Using Quantum ESPRESSO with PBE, we calculated the density, formation energy and volume per atom for 8 crystals of space group R-3m. The table shows what came out. The mean atomic mass in the table is not a result of the calculations. It follows directly from the formula.

| crystal | density (g/cm³) | formation energy (eV/atom) | mean atomic mass (u) | volume per atom (Å³) |
|---|---|---|---|---|
| ZnGeN2 | 6.99 | 0.254 | 41.5 | 9.85 |
| ZrRuN2 | 8.57 | -0.721 | 55.1 | 10.68 |
| HfNb4C5 | 8.79 | -0.702 | 61.0 | 11.52 |
| HfNbV4 | 8.34 | -0.009 | 79.2 | 15.77 |
| TiAl4Co | 3.47 | -0.021 | 35.8 | 17.13 |
| LiAlTe2 | 4.85 | -0.601 | 72.3 | 24.73 |
| Hg4Te3Se | 9.43 | -0.016 | 158.0 | 27.81 |
| Rb3Au3Sb2 | 6.47 | -0.464 | 136.4 | 34.97 |

The volume per atom spans from 9.85 Å³ for ZnGeN2 to 34.97 Å³ for Rb3Au3Sb2. Crystals with a higher mean atomic mass mostly have a larger volume per atom as well. ZrRuN2 and TiAl4Co go against this. Although ZrRuN2 has the higher mean atomic mass of the two, 55.1 u against 35.8 u, its volume per atom is smaller, 10.68 Å³ against 17.13 Å³.